### Data memo: elastic constant C44 and basal-plane product of resistivity and mean free path of crystals of space group R-3m

The table lists the elastic constant C44 and basal-plane product of resistivity and mean free path of 9 crystals of space group R-3m, calculated with r2SCAN in the unnamed code.

| crystal | C44 (GPa) | basal-plane product of resistivity and mean free path (×10⁻¹⁶ Ω m²) |
|---|---|---|
| TiTaSi2 | 98.1 | 11.5 |
| AlAg | 31.3 | 8.1 |
| Mg2Ni3B | 63.5 | 21.4 |
| TiTaGe2 | 99.9 | 12.8 |
| AuPt | 27.5 | 7.3 |
| Nb2Mo3 | 110.2 | 8.1 |
| Nb2W3 | 116.8 | 9.5 |
| NbW4 | 147.2 | 9.8 |
| HfNbB2 | 161.3 | 9.6 |

For these crystals, the elastic constant C44 is not a useful indicator of the basal-plane product of resistivity and mean free path. The 4 crystals that contain niobium have a mean elastic constant C44 of 133.9 GPa. The others average 64.1 GPa.